Below are 9 films with (110) faces that contain cobalt with their maximum atomic spin moment, surface energy and density of states near the Fermi level. All values were calculated in FLEUR MaX-R8.1 at the PBE level.

```
crystal,crystal structure,film,max. spin moment of an atom (μB),surface energy (J/m²),DOS within 0.2 eV of the Fermi level (states/eV per atom)
FeCo(110),CsCl type,12.1 Å,2.9,2.3,0.6
Fe3Co(110),Fm-3m,8.0 Å,2.8,2.4,0.8
Ta2CoMo(110),Heusler,8.9 Å,1.0,2.5,0.9
Al2CoRh(110),P4/mmm,4.2 Å,0.9,2.1,0.9
TiMnCo2(110),Heusler,4.1 Å,3.1,2.2,0.9
Fe2CoAu(110),Pmmm,6.5 Å,2.9,1.6,1.0
Co(110),fcc,12.4 Å,1.9,2.5,1.1
FeCo3(110),P4/mmm,7.1 Å,2.9,2.5,1.2
CoPt(110),P4/mmm,9.5 Å,2.1,2.2,1.4
```

Of all entries, TiMnCo2(110) shows the largest maximum atomic spin moment (3.1 μB) and Al2CoRh(110) the smallest (0.9 μB). Sorting by surface energy does not put the maximum atomic spin moment in any recognisable order. For the 4 entries that contain iron, the mean maximum atomic spin moment comes to 2.9 μB, against 1.8 μB for the others.